**Density, minimum optical phonon frequency and maximum zone-centre phonon frequency without LO shift of crystals that contain tin**

Below are density, minimum optical phonon frequency and maximum zone-centre phonon frequency without LO shift of 15 crystals that contain tin. None of the values is measured. They were computed in UPET with PET-MAD-S 1.6. The mean atomic mass is not a calculated result. It follows from the formula.

```
crystal	density (g/cm³)	min. optical phonon at Γ (cm⁻¹)	max. phonon at Γ, no LO shift (cm⁻¹)	mean atomic mass (u)
Sc2AgSnN4 (P-6m2)	5.60	89	556	46.56
GeSn2N4 (I-42d)	6.38	90	787	52.30
Si2Sn3C3 (P3m1)	5.59	62	643	56.04
Si5GeSn2 (Cm)	3.93	77	450	56.31
ScCuSn (half-Heusler)	6.34	186	226	75.74
ZnBeSn2As4 (I-4)	5.34	80	498	76.44
LiCdPdSn (F-43m)	8.18	120	310	86.12
BaSn2P2 (I4/mmm)	5.00	24	185	87.34
Ba2TiSnSe6 (Pmm2)	5.11	-55	318	91.51
Sn8Pb2Te5Se5 (Cm)	6.45	22	144	119.85
InCuAu2Sn4 (Pmn2_1)	9.36	-29	194	130.89
CuAu2Sn3 (P6_3/mcm)	10.44	30	192	135.60
GeSnBi2Te5 (Cm)	6.72	-95	140	138.59
Ta3Sn (Pm-3n)	14.90	60	179	165.39
AuSn2Pb2 (Aea2)	10.14	28	129	169.76
```

For density, Ta3Sn leads with 14.90 g/cm³. Si5GeSn2 comes last with 3.93 g/cm³. The trend is positive. A higher mean atomic mass usually comes with a higher density. BaSn2P2 goes against this trend. Its mean atomic mass is higher than that of GeSn2N4, 87.34 u against 52.30 u. Yet its density is lower, 5.00 g/cm³ against 6.38 g/cm³. The atoms of BaSn2P2 are heavier on average. Still, BaSn2P2 is the less dense of the two. Its atoms take up more room: 28.98 Å³ per atom against 13.61 Å³ for GeSn2N4. Density is mean atomic mass over volume per atom. The larger volume therefore explains the result. The table lists imaginary frequencies as negative values. Any imaginary frequency means this form of the structure is not stable.